Calculated density and volume per atom of crystals that contain arsenic

The following values of density and volume per atom were calculated for 7 crystals that contain arsenic with PET-OMAD-S, using UPET. Unlike the other columns, the mean atomic mass follows directly from the formula.

| crystal | structure | mean atomic mass (u) | density (g/cm³) | volume per atom (Å³) |
|---|---|---|---|---|
| NaLiAsPN4 | I-4 | 24 | 3.6 | 11.027 |
| Al2GaAs2N5 | R3m | 34 | 4.5 | 12.664 |
| Al4AsN3 | Pmm2 | 28 | 3.7 | 12.671 |
| B4SbAsP2 | Pmm2 | 38 | 4.7 | 13.445 |
| AsS | rock salt | 53 | 4.8 | 18.590 |
| RbCd4As3 | R-3m | 95 | 6.0 | 26.482 |
| In4As3P | R3m | 89 | 5.4 | 27.523 |

Arranging the table by the density also arranges it by the mean atomic mass, with no crystal out of place. At 6.0 g/cm³, the density of RbCd4As3 is the highest in the set. That of NaLiAsPN4, 3.6 g/cm³, is the lowest. The 3 crystals that contain nitrogen have a mean density of 3.9 g/cm³, the others one of 5.2 g/cm³.

Some of these crystals exist only on paper, and calculations of this type do not tell whether all of them can be made.